We calculated the lattice parameter a and density of 10 crystals of space group R-3c that contain carbon with PET-OMat-S, using UPET, and collect the values below. The mean atomic mass is not a result of the calculations. It follows directly from the formula.

```
crystal,a (Å),mean atomic mass (u),density (g/cm³)
Co3C,4.520,47.20,8.13
Ni3C,4.576,47.02,7.97
Fe3C,4.629,44.89,7.40
NiCO3,4.653,23.74,4.22
MgCO3,4.691,16.86,2.90
ZnCO3,4.715,25.08,4.24
FeCO3,4.752,23.17,3.77
MnCO3,4.833,22.99,3.54
CdCO3,5.008,34.48,4.74
CaCO3,5.052,20.02,2.62
```

The density and the lattice parameter a tend to move in opposite directions. Where the density is higher, the lattice parameter a is mostly smaller. CdCO3 and MgCO3 go against this tendency. CdCO3 has the higher density (4.74 g/cm³ against 2.90 g/cm³), yet its lattice parameter a, 5.008 Å, is larger than that of MgCO3, 4.691 Å.